Crystals of three elements and their elastic constant C13 and longitudinal speed of sound

We consider 10 crystals of three elements. Their elastic constant C13 and longitudinal speed of sound were calculated with CP2K 2026.2 at the PBE level and are listed below.

| crystal | structure | C13 (GPa) | longitudinal speed of sound (km/s) |
|---|---|---|---|
| VGaC2 | R3m | 95.0 | 7.11 |
| CaAs2O6 | P-31m | 45.1 | 6.62 |
| ZrHfO4 | I-4m2 | 139.0 | 6.04 |
| SrPbF4 | R-3m | 48.7 | 4.18 |
| SiGe2Pb | P-4m2 | 33.6 | 3.89 |
| Li6BiSb | R-3m | 0.3 | 3.87 |
| ZnHgS2 | R3m | 39.9 | 3.85 |
| InPS4 | I-4 | 16.5 | 3.38 |
| GaAuTe2 | R3m | 27.1 | 2.98 |
| ScAuTe2 | R3m | 2.4 | 1.68 |

As the longitudinal speed of sound increases, the elastic constant C13 mostly increases too. Li6BiSb and GaAuTe2 form an exception: with longitudinal speed of sound values of 3.87 km/s and 2.98 km/s, the elastic constant C13 of Li6BiSb (0.3 GPa) is lower than that of GaAuTe2 (27.1 GPa). Of the crystals listed, ZrHfO4 has the highest elastic constant C13, 139.0 GPa, and Li6BiSb the lowest, 0.3 GPa.